# Point defects in crystals that contain gallium: maximum shift of a host atom, outward shift of the neighbours and defect formation energy

This page collects 10 point defects in crystals that contain gallium together with their maximum shift of a host atom, outward shift of the neighbours and defect formation energy, which we calculated with PBE using VASP.

```
crystal       crystal structure                                                      defect  max. shift of a host atom (Å)  mean outward shift of neighbours (Å)  defect formation energy (eV)
Ga2In3As4P                  R3m                  As vacancy (site 2 of 4), cell of 29 atoms                            0.6                                -0.113                          2.75
Al2Ga3InP3N3               P31m         P vacancy (next to 1 Al and 3 Ga), cell of 35 atoms                            0.4                                -0.088                          1.24
ScGa3O6                      R3                         Ga-on-Sc antisite, cell of 40 atoms                            0.1                                -0.067                          4.15
Al4GaAsP4                    Cm                  Al vacancy (site 1 of 4), cell of 29 atoms                            0.1                                -0.020                          4.96
GaCu3                  P6_3/mmc                         Cu-on-Ga antisite, cell of 24 atoms                            0.0                                -0.016                          0.65
GaInAsP                    P3m1                         Ga-on-As antisite, cell of 36 atoms                            0.1                                -0.003                          1.81
Al2GaAsP2                  P3m1                  Al vacancy (next to 4 P), cell of 23 atoms                            0.1                                -0.002                          4.51
GaAlP2                      R3m  Al-on-P antisite (next to 1 Al and 3 Ga), cell of 28 atoms                            0.2                                 0.121                          3.45
GaIn3Sb3P                  Pmm2                          Sb-on-P antisite, cell of 32 atoms                            0.2                                 0.203                         -0.07
ZnGaTlO4                    R3m                  O vacancy (next to 1 Ga), cell of 27 atoms                            0.5                                 0.257                          2.38
```

The highest defect formation energy in the table belongs to the Al vacancy in Al4GaAsP4 (4.96 eV), and the lowest to the Sb-on-P antisite in GaIn3Sb3P (-0.07 eV). The defect formation energy does not follow the outward shift of the neighbours in any recognisable pattern across this set.

Each defect is neutral, and its energy is computed for atoms exchanged with the pure elements.